For 15 crystals that contain tin, the table gives the volume per atom and shortest interatomic distance. These are calculated values, obtained with PBEsol in the unnamed code.

```
crystal            structure  volume per atom (Å³)  shortest distance (Å)
Ni3Sn                   Pmmn                  12.4                  2.501
SnC                rock salt                  13.4                  2.373
Cu3Sn                   Pmmn                  13.8                  2.564
MnSnF6                   R-3                  15.2                  1.982
SnPt3             Cu3Au type                  16.1                  2.833
Nb3Sn                  Pm-3n                  18.2                  2.629
Cu2ZnSnSe4             I-42m                  22.6                  2.381
SnS2                  rutile                  23.3                  2.518
SnAs               rock salt                  23.3                  2.857
Sn4Pd                   Ccce                  23.5                  2.779
SnSb               CsCl type                  26.2                  3.237
SnSe             zinc blende                  36.8                  2.879
CsSnBr3     cubic perovskite                  38.3                  2.882
CsSnI3                P4/mbm                  45.3                  3.091
CsSnI3      cubic perovskite                  46.1                  3.065
```

If you sort the crystals by shortest interatomic distance, the volume per atom mostly increases along with it, though a few crystals break the pattern. Compare SnPt3 and SnS2. The shortest interatomic distance is larger for SnPt3 (2.833 Å against 2.518 Å), but the volume per atom of SnPt3 is smaller (16.1 Å³ against 23.3 Å³), contrary to the trend. Ni3Sn and MnSnF6 also go against the tendency. The shortest interatomic distance of Ni3Sn is larger (2.501 Å against 1.982 Å), but its volume per atom (12.4 Å³) is smaller than that of MnSnF6 (15.2 Å³).